This table holds calculated values of the formation energy, minimum optical phonon frequency, maximum zone-centre phonon frequency without LO shift and mean nearest-neighbour distance for 8 crystals that contain copper, obtained with PBE in VASP.

| crystal | structure | formation energy (eV/atom) | min. optical phonon at Γ (cm⁻¹) | max. phonon at Γ, no LO shift (cm⁻¹) | mean nearest-neighbour distance (Å) |
|---|---|---|---|---|---|
| CuIr2 | I4/mmm | 0.1132 | 133.17 | 218 | 2.671 |
| Zr2Cu | I4/mmm | -0.1436 | 128.00 | 209 | 2.865 |
| InNiCuAg | F-43m | 0.0627 | 114.21 | 175 | 2.720 |
| TaCu3S4 | P-43m | -0.6243 | 89.34 | 409 | 2.341 |
| CaCuO2 | P4/mmm | -1.7872 | 81.69 | 568 | 2.085 |
| AlInCu2O4 | P-3m1 | -1.5058 | 50.66 | 719 | 1.920 |
| Cu2PF | P-4m2 | -0.4625 | -36.67 | 396 | 2.207 |
| Cu4Br3Cl | Pm-3m | -0.1595 | -68.37 | 139 | 2.673 |

Where the maximum zone-centre phonon frequency without LO shift is higher, the mean nearest-neighbour distance is mostly smaller. Compared with Cu4Br3Cl, Zr2Cu has a higher maximum zone-centre phonon frequency without LO shift, 209 cm⁻¹ against 139 cm⁻¹, but a mean nearest-neighbour distance that is larger, 2.865 Å against 2.673 Å. Zr2Cu has the largest mean nearest-neighbour distance in the table, 2.865 Å, and AlInCu2O4 has the smallest, 1.920 Å.

Negative entries in the phonon table represent imaginary frequencies. Where such a value appears, the structure is unstable in the form given.